Oxygen-doped crystals and their distance to the site's neighbours and substitution energy

The table lists the distance to the site's neighbours and substitution energy of 13 oxygen-doped crystals. All values were calculated with r2SCAN in the unnamed code.

```
crystal   crystal structure                     defect  mean distance to neighbours (Å)  substitution energy (eV)
CuBS2                 I-42d  O-doped, cell of 32 atoms                            1.423                      -1.6
InBSbN                  R3m  O-doped, cell of 28 atoms                            1.504                      -1.6
Ba2MgP2                Ibam  O-doped, cell of 30 atoms                            2.034                      -1.1
MgF2                 rutile  O-doped, cell of 24 atoms                            2.035                       4.0
CrMoCN                P-6m2  O-doped, cell of 32 atoms                            2.147                      -2.3
Ti3SiC2            P6_3/mmc  O-doped, cell of 48 atoms                            2.158                      -3.5
Ti8C5                  R-3m  O-doped, cell of 52 atoms                            2.183                      -4.0
Sc4AlN5                I4/m  O-doped, cell of 30 atoms                            2.269                      -3.0
Hf8C5                  R-3m  O-doped, cell of 26 atoms                            2.328                      -3.6
ZrHfTiN3               Imm2  O-doped, cell of 30 atoms                            2.336                      -1.6
ZrHfN2                   Pm  O-doped, cell of 24 atoms                            2.346                      -1.1
Cu4SnP10                R3m  O-doped, cell of 30 atoms                            2.375                      -0.1
CaF2               fluorite  O-doped, cell of 48 atoms                            2.382                       5.0
```

O-doped CaF2 has the largest distance to the site's neighbours, at 2.382 Å, and O-doped CuBS2 the smallest, at 1.423 Å. In this set, the distance to the site's neighbours does not follow the substitution energy in any clear way. The 3 crystals that contain hafnium have a mean distance to the site's neighbours of 2.337 Å. The others have a mean of 2.051 Å. The defects are neutral. Their energies are for atoms exchanged with the pure elements.